## Table of band gap, mean nearest-neighbour distance and electron affinity for films with (010) faces that contain nitrogen

The table below lists the band gap, mean nearest-neighbour distance and electron affinity of 12 films with (010) faces that contain nitrogen, calculated with PBEsol in Quantum ESPRESSO 7.5.

| crystal | crystal structure | film | band gap (eV) | mean nearest-neighbour distance (Å) | electron affinity (eV) |
|---|---|---|---|---|---|
| Y2Sc3N5(010) | Immm | 4.6 Å | 0.451 | 2.16 | 2.66 |
| Sc3AlN4(010) | P2_1/m | 7.7 Å | 0.461 | 2.04 | 2.99 |
| CaLiN(010) | Pnma | 5.4 Å | 0.594 | 2.08 | 2.71 |
| Ta3N5(010) | Cmcm | 10.2 Å | 1.283 | 1.95 | 4.90 |
| ScAlInN3(010) | Imm2 | 4.5 Å | 1.349 | 2.11 | 3.03 |
| Al3Ga2P4N(010) | Cm | 7.4 Å | 1.412 | 2.15 | 4.15 |
| SrSiN2(010) | P2_1/c | 3.6 Å | 1.535 | 1.84 | 1.72 |
| Si2GeN4(010) | P2_1/m | 6.0 Å | 1.679 | 1.69 | 4.55 |
| Y2AlGaN4(010) | Cm | 3.5 Å | 1.776 | 1.90 | 2.05 |
| ScAlGaN3(010) | Imm2 | 4.3 Å | 1.957 | 2.07 | 2.51 |
| Na2LiN3O6(010) | Imm2 | 15.4 Å | 2.140 | 1.53 | 2.89 |
| MgGeN2(010) | Pna2_1 | 13.3 Å | 2.233 | 1.89 | 3.30 |

In general, the larger the band gap, the smaller the mean nearest-neighbour distance, although the trend is not strict. An exception: Al3Ga2P4N(010) has a larger band gap than Sc3AlN4(010) (1.412 eV and 0.461 eV), but the mean nearest-neighbour distance of Al3Ga2P4N(010), 2.15 Å, is larger than that of Sc3AlN4(010), 2.04 Å. At one end of the mean nearest-neighbour distance range stands Y2Sc3N5(010) with 2.16 Å. At the other end stands Na2LiN3O6(010) with 1.53 Å.